We compute the band gap and net spin moment per atom of 11 crystals that contain manganese with HSE03, using the unnamed code, and collect the results in the table below. A preceding relaxation with PBEsol provides the crystal structures used here. The mean atomic mass column reflects the composition only and is not a result of the calculations.

| crystal | band gap (eV) | net moment per atom (μB) | mean atomic mass (u) |
|---|---|---|---|
| MnSiN2 (Pna2_1) | 3.71 | 0.00 | 28 |
| Mn3BN3 (P4/mmm) | 0.00 | 1.70 | 31 |
| LiNbMnO4 (P4_322) | 3.03 | 0.71 | 31 |
| Sr2MnGeO6 (P-3m1) | 3.70 | 0.30 | 40 |
| MgMnMo2N4 (P-3m1) | 0.00 | 0.60 | 41 |
| MnS (rock salt) | 0.00 | 2.48 | 43 |
| Lu2Mn2O7 (Fd-3m) | 2.62 | 0.55 | 52 |
| Mn3ZnGe2 (P6/mmm) | 0.00 | 1.45 | 63 |
| MnSe2 (Pa-3) | 0.00 | 0.34 | 71 |
| Mn3Ge2Sn (P6/mmm) | 0.00 | 1.40 | 71 |
| Mn3Ge2Pb (P6/mmm) | 0.00 | 1.50 | 86 |

The net spin moment per atom ranges from 0.00 μB for MnSiN2 to 2.48 μB for MnS. The band gap and the net spin moment per atom run in opposite directions: where the band gap is larger, the net spin moment per atom is usually smaller.

LiNbMnO4 and MnSe2 illustrate a departure: the band gap is 3.03 eV for LiNbMnO4 and 0.00 eV for MnSe2, but the net spin moment per atom of LiNbMnO4 (0.71 μB) is larger than that of MnSe2 (0.34 μB). The 3 crystals that contain oxygen have a mean net spin moment per atom of 0.52 μB, and the remaining ones a mean net spin moment per atom of 1.18 μB.